# Crystals of two elements: density and volume per atom

The table lists density and volume per atom for 9 crystals of two elements, calculated with PBE in VASP. Mean atomic masses come from the chemical formulas, not from the calculations.

```
crystal               density (g/cm³)  volume per atom (Å³)  mean atomic mass (u)
Tc2N (P6_3/mmc)                10.316                11.258                    69
InPt3 (Cu3Au type)             17.518                16.590                   175
MnPd3 (Cu3Au type)             10.305                15.074                    94
FeNi (P4/mmm)                   8.428                11.284                    57
MnRu (Cmmm)                     9.568                13.538                    78
Si3C (R3m)                      2.696                14.824                    24
Ta2Si (antifluorite)           11.719                18.420                   130
NbAs (WC type)                  7.865                17.717                    84
Rh3O4 (Fd-3m)                   7.511                11.772                    53
```

- In this table, a larger volume per atom usually comes with a higher mean atomic mass.
- Not every pair fits. Although the volume per atom of Si3C is larger than that of Tc2N (14.824 Å³, 11.258 Å³), its mean atomic mass, 24 u, is lower than the 69 u of Tc2N.
- For MnPd3, the volume per atom is 15.074 Å³ and the mean atomic mass is 94 u. For Si3C, they are 14.824 Å³ and 24 u. The volumes per atom nearly agree, while the mean atomic masses do not.
- The volume per atom is largest for Ta2Si (18.420 Å³) and smallest for Tc2N (11.258 Å³).

With PBE, expect volumes slightly above the measured values and densities correspondingly slightly low.